Crystals of space group I4_1md that contain oxygen: band gap, density and lattice parameter a

For this part of the report we calculated the band gap, density and lattice parameter a of 7 crystals of space group I4_1md that contain oxygen using r2SCAN in GPAW 26.7.0, and the results are collected in the table.

| crystal | band gap (eV) | density (g/cm³) | a (Å) |
|---|---|---|---|
| ScTaO4 | 3.721 | 6.76 | 6.73 |
| NbRhO4 | 1.239 | 6.39 | 6.70 |
| TaRhO4 | 1.304 | 8.52 | 6.69 |
| TaVO4 | 0.459 | 7.38 | 6.62 |
| IrWO4 | 0.000 | 11.04 | 6.48 |
| TaAlO4 | 3.219 | 7.27 | 6.48 |
| TiSiO4 | 2.080 | 4.23 | 6.20 |

Knowing the band gap of a crystal in this table does not tell us much about its lattice parameter a.